**Computed densities of states near the Fermi level for a set of crystals that contain tin**

The table holds densities of states near the Fermi level for 6 crystals that contain tin. The values come from LDA calculations run in FLEUR. Structures had been relaxed with r2SCAN before these calculations. No calculation lies behind the mean atomic mass. The formula fixes it.

\begin{tabular}{lrrr}
\hline
crystal & structure & DOS within 0.2 eV of the Fermi level (states/eV per atom) & mean atomic mass (u) \\
\hline
ZrSnS4 & Cmmm & 0.112 & 56.4 \\
Si3Ge2SnC2 & Pmm2 & 0.276 & 46.5 \\
SnSb2Te2Se2 & R-3m & 0.279 & 110.8 \\
CuAgAuSn & Pmmm & 0.307 & 121.8 \\
LiPd2Sn & Heusler & 0.405 & 84.6 \\
AgAu2Sn & P-6m2 & 0.478 & 155.1 \\
\hline
\end{tabular}

The tendency is clear but not strict: a higher mean atomic mass usually means a higher density of states near the Fermi level. ZrSnS4 and Si3Ge2SnC2 do not fit. The mean atomic mass is higher for ZrSnS4 (56.4 u against 46.5 u), while the density of states near the Fermi level of ZrSnS4 is lower (0.112 states/eV per atom against 0.276 states/eV per atom). Density of states near the Fermi level ranges from 0.112 states/eV per atom for ZrSnS4 to 0.478 states/eV per atom for AgAu2Sn.